**The surface energy and mean nearest-neighbour distance of films with (110) faces**

Here we turn to 7 films with (110) faces. Their surface energy and mean nearest-neighbour distance, as calculated with PBE+D3 in SIESTA, are listed in the table that follows.

| crystal | crystal structure | film | surface energy (J/m²) | mean nearest-neighbour distance (Å) |
|---|---|---|---|---|
| CsF(110) | rock salt | 17.1 Å | 0.5 | 2.911 |
| AlN(110) | zinc blende | 9.3 Å | 2.8 | 1.859 |
| CdS(110) | zinc blende | 12.4 Å | 0.6 | 2.513 |
| CsKF2(110) | P4/mmm | 11.7 Å | 0.2 | 2.772 |
| ZnSe(110) | zinc blende | 11.9 Å | 0.6 | 2.452 |
| CdO(110) | zinc blende | 14.6 Å | 1.1 | 2.191 |
| InSb(110) | zinc blende | 7.0 Å | 0.6 | 2.871 |

The surface energy is highest for AlN(110), where it reaches 2.8 J/m², and lowest for CsKF2(110), where it comes to 0.2 J/m². We can see a general tendency here: where the mean nearest-neighbour distance is larger, the surface energy is mostly lower. The tendency does not hold for CsF(110) and CsKF2(110). With a larger mean nearest-neighbour distance (2.911 Å against 2.772 Å), CsF(110) still has a higher surface energy (0.5 J/m² against 0.2 J/m²).